The following table holds results for 10 crystals with the Heusler structure, namely their density, formation energy and volume per atom. These were computed with MACE-MPA-0 in MACE 0.3.16. The mean atomic mass follows from the formula of each crystal, so it is known before any calculation is run.

| crystal | density (g/cm³) | formation energy (eV/atom) | mean atomic mass (u) | volume per atom (Å³) |
|---|---|---|---|---|
| Al2NiRu | 6.950 | −0.6917 | 53 | 12.77 |
| TiMnCo2 | 7.269 | −0.2849 | 55 | 12.60 |
| LuYIn2 | 7.819 | −0.4522 | 123 | 26.20 |
| Sc2AgAu | 8.170 | −0.5578 | 99 | 20.06 |
| SmLuIn2 | 8.585 | −0.4486 | 139 | 26.84 |
| FeCo2Ge | 8.678 | −0.1628 | 62 | 11.78 |
| CuPd2Sn | 10.376 | −0.3976 | 99 | 15.81 |
| CuAu2Sn | 13.133 | −0.0034 | 144 | 18.21 |
| Ta2CoMo | 13.805 | −0.1571 | 129 | 15.54 |
| VAlOs2 | 13.970 | −0.4727 | 115 | 13.62 |

- Of the crystals in the table, SmLuIn2 has the largest volume per atom, at 26.84 Å³, and FeCo2Ge has the smallest, at 11.78 Å³.
- In this table, a larger volume per atom mostly goes along with a higher mean atomic mass.
- This does not hold for Sc2AgAu and Ta2CoMo. Although Sc2AgAu has the larger volume per atom of the two (20.06 Å³ against 15.54 Å³), its mean atomic mass is lower, at 99 u against 129 u.
- Among the crystals, 3 contain cobalt. Their mean volume per atom is 13.31 Å³, compared with 19.07 Å³ for the remaining ones.